**Table of elastic constant C12 and Poisson's ratio for a set of crystals that contain niobium**

Listed below are the elastic constant C12 and Poisson's ratio of 8 crystals that contain niobium. All values are calculated, with PBEsol as the method and SIESTA as the program.

```
crystal,C12 (GPa),Poisson's ratio
NbC (rock salt),123.36,0.22
NbCu3Te3Se (R3m),22.90,0.24
NbP (WC type),125.17,0.25
Ba2YNbO6 (Fm-3m),70.06,0.26
LiNbO3 (R3c),60.25,0.26
NbS (I4_1md),150.95,0.28
NbAs (I4_1md),146.23,0.28
HfNbO4 (I-4m2),221.64,0.43
```

- Of the crystals in the table, HfNbO4 has the highest elastic constant C12, at 221.64 GPa, and NbCu3Te3Se the lowest, at 22.90 GPa.
- A higher Poisson's ratio is, for the most part, accompanied by a higher elastic constant C12.
- LiNbO3 and NbC form an exception: the higher Poisson's ratio belongs to LiNbO3 (0.26, compared with 0.22), whereas its elastic constant C12 (60.25 GPa) is lower than that of NbC (123.36 GPa).